Tblite 0.8.0 was used with GFN1-xTB to calculate the density and volume per atom of 9 crystals that contain phosphorus. The table gives the results. The mean atomic mass is not a calculated result. It follows from the formula.

<table>
<tr><th>crystal</th><th>structure</th><th>density (g/cm³)</th><th>volume per atom (Å³)</th><th>mean atomic mass (u)</th></tr>
<tr><td>Al4AsP3</td><td>P-43m</td><td>2.67</td><td>21.43</td><td>34.5</td></tr>
<tr><td>Al4SbP3</td><td>Pmm2</td><td>3.03</td><td>22.10</td><td>40.3</td></tr>
<tr><td>Al2GaInP4</td><td>P-4m2</td><td>3.31</td><td>22.73</td><td>45.3</td></tr>
<tr><td>In4BP5</td><td>Cm</td><td>4.48</td><td>23.18</td><td>62.5</td></tr>
<tr><td>AlGa4InAs5P</td><td>Cm</td><td>4.85</td><td>23.55</td><td>68.9</td></tr>
<tr><td>AlGaIn2P4</td><td>R3m</td><td>3.91</td><td>23.88</td><td>56.3</td></tr>
<tr><td>Al2In3P5</td><td>Cm</td><td>3.76</td><td>24.46</td><td>55.3</td></tr>
<tr><td>In8AsP7</td><td>Cm</td><td>4.69</td><td>26.78</td><td>75.6</td></tr>
<tr><td>In2AsP</td><td>P3m1</td><td>5.11</td><td>27.24</td><td>83.9</td></tr>
</table>

Where the volume per atom is larger, the mean atomic mass is mostly higher too. Al2In3P5 and In4BP5 break the tendency. With 24.46 Å³, the volume per atom of Al2In3P5 is larger than the 23.18 Å³ of In4BP5. Its mean atomic mass, 55.3 u, is lower than the 62.5 u of In4BP5. In volume per atom, In2AsP leads the table with 27.24 Å³. Al4AsP3 comes last with 21.43 Å³.

Whether all of these crystals can be made is not shown by such calculations. Some have never been more than hypothetical.